Computed minimum direct gap and formation energy for crystals of space group P3m1 that contain selenium

Using r2SCAN in VASP, we calculated the minimum direct gap and formation energy of 16 crystals of space group P3m1 that contain selenium, and the results are listed below.

```
crystal      minimum direct gap (eV)  formation energy (eV/atom)
Zn6SeS5                          2.2                       −0.95
CdHgSeS                          0.2                       −0.47
MgZn5Se3S3                       2.2                       −1.01
MgCd2Se2S                        1.3                       −0.94
MgZn2TeSe2                       1.0                       −0.86
Pb2TeSe                          1.3                       −0.44
Cd4Hg2SeS5                       0.3                       −0.60
MgZnPbSe3                        1.7                       −0.87
Zn3HgSe4                         0.7                       −0.67
ZnCd7Se8                         1.1                       −0.75
Zn6TeSeS4                        0.7                       −0.84
Mg3ZnSe2S2                       2.7                       −1.37
SnPb5TeSe5                       0.5                       −0.60
MgCd2Hg3Se6                      0.1                       −0.61
Mg2Zn2SeS3                       2.4                       −1.27
BeCd5Se3S3                       1.2                       −0.72
```

The table spans formation energy values from −1.37 eV/atom for Mg3ZnSe2S2 up to −0.44 eV/atom for Pb2TeSe. In most cases, the crystals with a higher formation energy show a smaller minimum direct gap. Counterexample: Pb2TeSe, formation energy −0.44 eV/atom, minimum direct gap 1.3 eV, against Zn3HgSe4, formation energy −0.67 eV/atom, minimum direct gap 0.7 eV. The formation energy is higher for Pb2TeSe, the minimum direct gap larger. Of the crystals listed, 9 contain zinc. Their mean formation energy is −0.95 eV/atom, while the others have a mean of −0.63 eV/atom.